Nitrogen vacancies: gap between filled and empty levels and maximum atomic spin moment

For each of 16 nitrogen vacancies, gap between filled and empty levels and maximum atomic spin moment are given. These were obtained with PBE, run in SIESTA. Structures were relaxed beforehand with PBEsol, not with the method used here.

| crystal | crystal structure | defect | gap between filled and empty levels (eV) | max. spin moment of an atom (μB) |
|---|---|---|---|---|
| Y2AlN3 | R3 | N vacancy (next to 1 Al and 3 Y), cell of 23 atoms | 0.00 | 0.170 |
| Si3Ge3N8 | P-6 | N vacancy (next to 3 Si), cell of 27 atoms | 0.00 | 0.199 |
| Si3N4 | P31c | N vacancy (site 2 of 4), cell of 27 atoms | 0.00 | 0.208 |
| ZnSiN2 | R3m | N vacancy (next to 1 Si), cell of 27 atoms | 0.08 | 0.214 |
| GaAl3N4 | P-43m | N vacancy, cell of 31 atoms | 0.00 | 0.227 |
| ScAl5N6 | Cm | N vacancy (site 2 of 6), cell of 35 atoms | 0.29 | 0.238 |
| SiGe5N8 | Pm | N vacancy (site 2 of 8), cell of 27 atoms | 0.14 | 0.243 |
| MgSiN2 | I-42d | N vacancy, cell of 31 atoms | 0.00 | 0.249 |
| Al2InN3 | P3m1 | N vacancy (site 3 of 6), cell of 35 atoms | 0.00 | 0.252 |
| ZrHf2Si3N8 | P1 | N vacancy (site 8 of 8), cell of 27 atoms | 0.05 | 0.271 |
| AlN | wurtzite | N vacancy, cell of 47 atoms | 0.24 | 0.294 |
| Zr3Si3N8 | R3 | N vacancy (next to 1 Si), cell of 27 atoms | 0.34 | 0.311 |
| Hf3Ge3N8 | R3 | N vacancy (next to 1 Ge and 2 Hf), cell of 27 atoms | 0.15 | 0.330 |
| Si2N2O | Cmc2_1 | N vacancy, cell of 29 atoms | 0.71 | 0.339 |
| AlBN2 | P3m1 | N vacancy (next to 1 B), −1% biaxial strain in the (0001) plane, cell of 35 atoms | 0.69 | 0.446 |
| AlB5N6 | R3 | N vacancy (site 1 of 4), cell of 47 atoms | 0.30 | 0.570 |

A tendency is seen: as the maximum atomic spin moment rises, the gap between filled and empty levels mostly rises with it. Against this trend, the gap between filled and empty levels of the N vacancy in Al2InN3 (0.00 eV) is smaller than that of the N vacancy in ZnSiN2 (0.08 eV), even though the maximum atomic spin moment of the N vacancy in Al2InN3 (0.252 μB) is larger than that of the N vacancy in ZnSiN2 (0.214 μB).